For 8 crystals that contain tin we have calculated the band gaps with HSE06@PBE, and the runs were done in GPAW 26.7.0. The results are tabulated below. The geometries used here come from an earlier relaxation with PBE. The mean atomic mass given in the table is simply taken from the formula of each crystal.

```
crystal     structure  mean atomic mass (u)  band gap (eV)
CsRbSn2Br6     P4/mmm                 93.52           1.05
HfCd4SnO8        P2/m                 62.49           2.22
SrSnO2            R3m                 59.58           2.62
Rb2SnCl6        Fm-3m                 55.82           3.80
WSnO5            I4mm                 54.65           3.81
NbGaSn2O6      P4/mmm                 49.60           2.35
ZrSnO4          P-4m2                 45.66           3.12
SiGeSn2O8          P1                 38.84           4.29
```

Of the crystals listed, SiGeSn2O8 has the largest band gap, at 4.29 eV, whilst CsRbSn2Br6 has the smallest, at 1.05 eV. On the whole, crystals with a higher mean atomic mass have a smaller band gap. The tendency is not without exceptions. Rb2SnCl6 goes against this: its mean atomic mass is higher than that of NbGaSn2O6 (55.82 u against 49.60 u), yet its band gap is larger (3.80 eV against 2.35 eV).